### Crystals of space group P3m1 and their formation energy, longitudinal speed of sound and Poisson's ratio

The table below lists the formation energy, longitudinal speed of sound and Poisson's ratio of 10 crystals of space group P3m1, as calculated with PET-OMat-S in UPET.

```json
[
  {"crystal": "AlGa2N3", "formation energy (eV/atom)": -0.829, "longitudinal speed of sound (km/s)": 8.017, "Poisson's ratio": 0.23},
  {"crystal": "MnCoRu2", "formation energy (eV/atom)": 0.090, "longitudinal speed of sound (km/s)": 6.480, "Poisson's ratio": 0.26},
  {"crystal": "CoRh", "formation energy (eV/atom)": 0.060, "longitudinal speed of sound (km/s)": 5.778, "Poisson's ratio": 0.27},
  {"crystal": "Ga3CoCu", "formation energy (eV/atom)": -0.219, "longitudinal speed of sound (km/s)": 4.996, "Poisson's ratio": 0.27},
  {"crystal": "Ta3VC2", "formation energy (eV/atom)": -0.570, "longitudinal speed of sound (km/s)": 5.344, "Poisson's ratio": 0.30},
  {"crystal": "Al3AsPN", "formation energy (eV/atom)": -0.511, "longitudinal speed of sound (km/s)": 6.671, "Poisson's ratio": 0.31},
  {"crystal": "VMoSi2C4", "formation energy (eV/atom)": 0.071, "longitudinal speed of sound (km/s)": 8.244, "Poisson's ratio": 0.32},
  {"crystal": "ZnCd3Te4", "formation energy (eV/atom)": -0.450, "longitudinal speed of sound (km/s)": 3.172, "Poisson's ratio": 0.32},
  {"crystal": "Cd6TeSe5", "formation energy (eV/atom)": -0.589, "longitudinal speed of sound (km/s)": 3.394, "Poisson's ratio": 0.34},
  {"crystal": "Al2Cu3Ag", "formation energy (eV/atom)": -0.032, "longitudinal speed of sound (km/s)": 4.424, "Poisson's ratio": 0.42}
]
```

No clear connection between the longitudinal speed of sound and the formation energy can be seen among these crystals. Separating the 3 crystals that contain cobalt from the others gives mean formation energies of -0.023 eV/atom and -0.416 eV/atom, respectively. MnCoRu2 shows the highest formation energy in the table (0.090 eV/atom), while the lowest belongs to AlGa2N3 (-0.829 eV/atom).